### Density, effective hole mass and band gap of crystals that contain caesium

The table lists the density, effective hole mass and band gap of 12 crystals that contain caesium, as calculated with r2SCAN in GPAW. No calculation is required for the mean atomic mass, which is determined by the formula.

| crystal | density (g/cm³) | hole mass (mₑ) | band gap (eV) | mean atomic mass (u) |
|---|---|---|---|---|
| CsTlCl3 (Fm-3m) | 4.3 | 0.6 | 1.2 | 88.73 |
| CsRb3Na2O6 (Pmm2) | 3.6 | 5.2 | 1.3 | 44.27 |
| CsPbI2Cl (P4/mmm) | 4.5 | 0.2 | 1.7 | 125.87 |
| CsAu3Se2 (P-3m1) | 7.7 | 0.6 | 2.3 | 146.96 |
| CsPbCl3 (cubic perovskite) | 4.1 | 0.2 | 2.4 | 89.29 |
| CsPbIF2 (P4/mmm) | 5.1 | 0.3 | 2.4 | 101.00 |
| CsICl2 (R-3m) | 3.8 | 1.5 | 2.5 | 82.68 |
| CsBaH3 (cubic perovskite) | 3.2 | 0.8 | 2.5 | 54.65 |
| CsTlF3 (Fm-3m) | 6.0 | 1.0 | 2.6 | 78.86 |
| CsKNaAlH6 (F-43m) | 2.6 | 1.1 | 2.8 | 22.80 |
| CsI (CsCl type) | 4.4 | 1.0 | 4.5 | 129.91 |
| CsKH2F4 (I422) | 3.2 | 3.2 | 7.3 | 31.25 |

The effective hole mass is mostly smaller where the mean atomic mass is higher. This tendency is not followed by CsAu3Se2 and CsPbCl3. Although CsAu3Se2 has the higher mean atomic mass (146.96 u against 89.29 u), its effective hole mass is larger (0.6 mₑ against 0.2 mₑ). The mean effective hole mass amounts to 0.2 mₑ among the 3 crystals that contain lead and to 1.7 mₑ among the rest.